## Density of states near the Fermi level and maximum atomic spin moment for crystals that contain nickel

We calculated the density of states near the Fermi level and maximum atomic spin moment of 16 crystals that contain nickel with LAK, using VASP 6.6.1. The values are collected below. Before these calculations, all structures had been relaxed with PBE.

```
crystal,DOS within 0.2 eV of the Fermi level (states/eV per atom),max. spin moment of an atom (μB)
MnFeNi5Pt (Pmmm),0.36,3.790
FeNi2 (Cmmm),0.65,3.148
FeNi3Si2 (P-3m1),0.62,2.443
CaNi5 (P6/mmm),0.89,0.664
FeNiPt (Imm2),0.57,3.294
FeNi2Pt (P-6m2),1.10,3.059
Mn2NiAuAs2 (R3m),0.22,4.217
Fe2NiCu (P3m1),0.64,2.912
Fe2CoNi (P3m1),0.68,2.884
FeNiPdPt (Cmmm),0.69,3.364
Fe2Ni3Pd2Ru (Pmm2),0.48,3.372
Mn2NiAuSb2 (R3m),0.19,4.240
TiAlCoNi (P4mm),0.40,1.413
NiPt (I4_1/amd),0.94,0.993
Ni3Pd (Cu3Au type),1.14,0.959
NiPd (P4/mmm),1.12,1.047
```

There is a general tendency for the maximum atomic spin moment to be smaller in crystals where the density of states near the Fermi level is higher. The tendency does not hold for FeNiPdPt and TiAlCoNi. With a density of states near the Fermi level of 0.69 states/eV per atom against 0.40 states/eV per atom, FeNiPdPt still has a maximum atomic spin moment of 3.364 μB, which is larger than the 1.413 μB of TiAlCoNi. FeNi2Pt and NiPd are almost equal in density of states near the Fermi level, 1.10 states/eV per atom and 1.12 states/eV per atom, while the maximum atomic spin moment is 3.059 μB for FeNi2Pt and 1.047 μB for NiPd.